Computed band gap and electron affinity for a set of films that contain oxygen

The table lists the band gap and electron affinity of 7 films that contain oxygen, calculated with PBEsol in the unnamed plane-wave code.

```
crystal        crystal structure                     film  band gap (eV)  electron affinity (eV)
KClO3(010)                P2_1/m                   16.8 Å           5.13                   1.576
Lu4S5O(100)                   C2                    9.8 Å           2.43                   3.195
Li2O(311)                      –  14 Å, Li at the surface           2.77                   1.448
HfO2(101)               P4_2/nmc                    5.8 Å           4.19                   2.436
AlAgO2(10-10)           P6_3/mmc                   10.0 Å           1.17                   4.095
CuScO2(11-20)               R-3m                    6.4 Å           2.30                   2.053
Zn2SiO4(010)                Pbam                   14.0 Å           2.01                   3.677
```

The largest electron affinity in the table belongs to AlAgO2(10-10) (4.095 eV), the smallest to Li2O(311) (1.448 eV). Crystals with a larger band gap mostly have a smaller electron affinity. KClO3(010) and Li2O(311) do not fit. The band gap is larger for KClO3(010) (5.13 eV against 2.77 eV), while the electron affinity of KClO3(010) is larger (1.576 eV against 1.448 eV).